In the table, 9 crystals that contain tungsten appear with their Young's modulus, volume per atom and transverse speed of sound. Each value was calculated with PET-OMat-S in UPET.

| crystal | structure | Young's modulus (GPa) | volume per atom (Å³) | transverse speed of sound (km/s) |
|---|---|---|---|---|
| TaWMo3 | Cm | 271.85 | 16.3 | 2.78 |
| Pd5Pt3W4 | C2 | 262.60 | 15.3 | 2.44 |
| IrRu5WMo | Amm2 | 358.93 | 14.3 | 3.14 |
| CoIrW | Imma | 347.09 | 13.8 | 2.77 |
| TiAl2W3C2 | P3m1 | 255.87 | 13.5 | 3.11 |
| Hf3Fe8W | P3m1 | 170.53 | 13.4 | 2.36 |
| Hf2WMoN4 | C2/m | 411.89 | 11.0 | 3.53 |
| Ta2W2CN3 | Imm2 | 522.61 | 10.7 | 3.72 |
| W2SiGeO8 | Cmm2 | 282.96 | 10.5 | 3.75 |

- The transverse speed of sound was highest for W2SiGeO8 and lowest for Hf3Fe8W, with values of 3.75 km/s and 2.36 km/s.
- Crystals with a higher Young's modulus mostly had a higher transverse speed of sound as well, though the tendency was not strict.
- One exception was IrRu5WMo. Its Young's modulus of 358.93 GPa was higher than the 282.96 GPa of W2SiGeO8, but its transverse speed of sound of 3.14 km/s was lower than the 3.75 km/s of W2SiGeO8.